Calculations with PBEsol in VASP gave the minimum direct gap and mean nearest-neighbour distance of 12 films with (110) faces. The table below shows the results.

```
crystal         crystal structure                    film  minimum direct gap (eV)  mean nearest-neighbour distance (Å)
AgI(110)                rock salt                  10.6 Å                     0.59                                 2.90
Hg2SeS(110)                     –   9 Å, S at the surface                     0.55                                 2.53
HfC(110)              zinc blende                   7.1 Å                     0.35                                 2.09
TiO2(110)                    C2/m                  10.7 Å                     2.80                                 1.83
Mg2ZnSnO4(110)                  –  8 Å, Sn at the surface                     2.53                                 2.10
AgInTe2(110)                I-42d                   4.5 Å                     1.57                                 2.71
CuSi2N3(110)               Cmc2_1                   9.5 Å                     2.19                                 1.74
BeSe(110)             zinc blende                   7.3 Å                     3.02                                 2.17
ZnO(110)              zinc blende                   9.7 Å                     1.12                                 1.92
CsBr(110)               CsCl type                  12.0 Å                     3.96                                 3.63
InAlN2(110)                 I-42d                   5.0 Å                     0.77                                 1.89
LuNbO4(110)              I4_1/amd                   7.6 Å                     3.59                                 1.91
```

These crystals show no clear trend in the minimum direct gap with the mean nearest-neighbour distance. A similar mean nearest-neighbour distance does not mean a similar minimum direct gap. HfC(110) and Mg2ZnSnO4(110) have a mean nearest-neighbour distance of 2.09 Å and 2.10 Å, but a minimum direct gap of 0.35 eV and 2.53 eV. The minimum direct gap ranges from 0.35 eV for HfC(110) to 3.96 eV for CsBr(110).